We calculated the mean nearest-neighbour distance, band gap and density of 15 crystals of space group Imm2 with r2SCAN+D3(BJ). The calculations were run in the unnamed plane-wave code, and the results are collected in the table below. Unlike the other columns, the mean atomic mass was not calculated but simply taken from the formula. The calculations say nothing about whether each of these crystals can actually be made, and some of them exist only on paper.

```
crystal	mean nearest-neighbour distance (Å)	mean atomic mass (u)	band gap (eV)	density (g/cm³)
InB3N4	1.519	25.41	0.29	3.70
AlBN2	1.622	16.45	2.93	2.87
AlGa4P5	2.351	46.07	1.84	3.82
AlGa2P3	2.353	43.23	1.89	3.57
VMo3S8	2.376	49.61	0.00	4.68
Ag2GeTeS2	2.379	80.02	0.43	5.36
ReMo3S8	2.389	60.88	0.00	5.67
NbWMo2S8	2.409	60.43	0.00	5.51
NbMo3S8	2.410	53.10	0.00	4.85
TaMo3S8	2.411	60.44	0.00	5.51
Ga3Sb2P	2.452	80.61	0.56	5.30
AlGaInAs3	2.481	72.72	1.06	4.98
WMo3Se8	2.525	91.95	1.00	7.45
Zn4CdTe4Se	2.576	96.33	1.60	5.70
LiIn2BiSeS	2.578	92.77	0.00	5.50
```

Broadly, the density follows the mean atomic mass: a higher mean atomic mass mostly goes with a higher density. Compare Ga3Sb2P with NbWMo2S8: the mean atomic mass of Ga3Sb2P is higher (80.61 u against 60.43 u), while its density is lower (5.30 g/cm³ against 5.51 g/cm³). This runs against the tendency. The lower density of Ga3Sb2P compared with NbWMo2S8, despite its heavier atoms, comes from the space each atom occupies: 25.3 Å³ for Ga3Sb2P, against 18.2 Å³ for NbWMo2S8. LiIn2BiSeS and ReMo3S8 likewise go against the tendency. Of the two, LiIn2BiSeS has the higher mean atomic mass (92.77 u, compared with 60.88 u for ReMo3S8), and still its density of 5.50 g/cm³ is lower than the 5.67 g/cm³ of ReMo3S8. LiIn2BiSeS is less dense than ReMo3S8 even though its atoms are heavier. The reason is that they take up more room, 28.0 Å³ per atom against 17.8 Å³, and density is the mean atomic mass divided by the volume per atom.